For this screening we calculated the density, minimum optical phonon frequency and bulk modulus of 21 crystals that contain silver using PET-OMat-S as implemented in UPET 0.3.1, and the results are collected in the table.

```
crystal,structure,density (g/cm³),min. optical phonon at Γ (cm⁻¹),bulk modulus (GPa)
LiAgSnSb2,P-4m2,5.570,31,37.9
SrGaAg2,R-3m,6.148,24,41.6
AlTlAg2S4,I-4,4.985,33,53.5
InAg9Sn2,P-6m2,9.238,10,71.0
ScAgSe2,P4/mmm,5.993,-69,74.7
Ag2SeS,R-3m,6.905,-91,79.8
CuAg2Sn,P2_1/m,9.245,59,83.1
VMnAg5,Cm,8.959,77,85.5
Mn2CoAgSb2,R3m,7.480,71,87.6
Cu3Ag3N2,P-4m2,6.622,23,88.2
Al5CoAg2,P-3m1,5.439,41,90.5
InNiAgPd,P3m1,9.632,66,102.8
KAgMo2C2,P-6m2,6.466,59,103.5
In2NiCu4Ag,Pm,9.121,54,109.7
Cu2Ag,cubic Laves,9.315,64,113.7
Cu3Ag,Pmmn,9.290,72,123.5
NiAg2Pd,Pmmm,10.305,82,127.3
Al3Ni2Ag,P2/m,6.191,96,127.6
Al3Co2Ag,P2/m,6.281,97,131.9
Fe3Ag4Pd3Pt2,P2/m,11.668,59,139.1
Ag2Pt2WMo3,Pmm2,14.113,56,221.7
```

The bulk modulus and the minimum optical phonon frequency follow each other fairly well. A higher bulk modulus usually means a higher minimum optical phonon frequency. An exception to this trend shows up with Ag2Pt2WMo3 and VMnAg5. Although Ag2Pt2WMo3 has the higher bulk modulus of the two (221.7 GPa against 85.5 GPa), its minimum optical phonon frequency is lower, at 56 cm⁻¹ against 77 cm⁻¹. Averaged over the 3 crystals that contain tin, the bulk modulus is 64.0 GPa. For the others it is 105.7 GPa. The bulk modulus spans from 37.9 GPa for LiAgSnSb2 up to 221.7 GPa for Ag2Pt2WMo3.

Negative values in this table of phonon frequencies are imaginary frequencies, listed with a minus sign by convention. Where they appear, the structure is not stable as given.